Computed volume per atom and formation energy for crystals that contain strontium

In the unnamed code, with HSE06, the volume per atom and formation energy were calculated for 11 crystals that contain strontium, and the table reports the results. The column of mean atomic mass needs no calculation, since it follows from the formula.

```
crystal        structure  mean atomic mass (u)  volume per atom (Å³)  formation energy (eV/atom)
Ba2SrCaCu4Bi4       C2/m                   124                 28.70                      −0.689
BaSr3Sb2O           I4mm                    94                 32.00                      −1.725
Sr4Ca2Li3Pt3          P1                    86                 31.57                      −0.525
SrCa5Li3Pt3           Cm                    75                 28.92                      −0.526
BaSrPb2O6           Imm2                    74                 15.10                      −1.683
SrNiGe3             I4mm                    73                 18.90                      −0.452
BaSrO2             P-3m1                    64                 18.61                      −2.579
Ba2SrRuO6            R-3                    56                 15.46                      −2.108
BaSrNi2S6          P-6m2                    53                 21.04                      −0.978
SrCa3Nb2O9         P-3m1                    36                 14.97                      −2.868
SrMnF6             Fm-3m                    32                 18.69                      −3.114
```

The volume per atom ranges from 14.97 Å³ for SrCa3Nb2O9 to 32.00 Å³ for BaSr3Sb2O. The volume per atom and the mean atomic mass tend to rise together: crystals with a larger volume per atom mostly show a higher mean atomic mass.

With a volume per atom of 21.04 Å³, BaSrNi2S6 exceeds BaSrPb2O6 (15.10 Å³) in this respect, yet the mean atomic mass of BaSrNi2S6, 53 u, is lower than that of BaSrPb2O6, 74 u. Also at odds with the tendency are Sr4Ca2Li3Pt3 and Ba2SrCaCu4Bi4. With 31.57 Å³ against 28.70 Å³, Sr4Ca2Li3Pt3 has the larger volume per atom, while its mean atomic mass is lower (86 u compared with 124 u for Ba2SrCaCu4Bi4). With a volume per atom of 28.70 Å³ for Ba2SrCaCu4Bi4 and 28.92 Å³ for SrCa5Li3Pt3, the two are almost alike in this respect, while their mean atomic masses of 124 u and 75 u differ clearly. The 4 crystals that contain calcium have a mean volume per atom of 26.04 Å³, the others one of 19.97 Å³.